This table covers 9 crystals that contain strontium. Its columns hold the band gap and volume per atom, which we obtain from LDA+U calculations in VASP.

\begin{tabular}{lrrr}
\hline
crystal & structure & band gap (eV) & volume per atom (Å³) \\
\hline
K2SrC2O6 & R-3m & 3.79 & 14.0 \\
BaSrHf2O6 & P4/mmm & 3.59 & 13.7 \\
BaSrZr2O6 & P4/mmm & 3.22 & 14.1 \\
SrTaSbO6 & F-43m & 3.13 & 13.3 \\
SrLaAlO4 & I4mm & 2.94 & 12.2 \\
Sr2HfTiO6 & P4/mmm & 2.67 & 12.6 \\
SrTiO3 & cubic perovskite & 2.15 & 11.7 \\
BaSrTi2O6 & P4/mmm & 2.12 & 12.1 \\
SrCeAlO4 & I4mm & 0.00 & 12.1 \\
\hline
\end{tabular}

The band gap ranges from 0.00 eV for SrCeAlO4 to 3.79 eV for K2SrC2O6. On the whole, the crystals with the larger volume per atom also have the larger band gap. Compare SrCeAlO4 and SrTiO3. The volume per atom of SrCeAlO4 is larger, 12.1 Å³ against 11.7 Å³, but its band gap is smaller: 0.00 eV against 2.15 eV. We follow one element down its group in BaSrTi2O6 2.12 eV, BaSrZr2O6 3.22 eV, BaSrHf2O6 3.59 eV. The band gap rises at every step.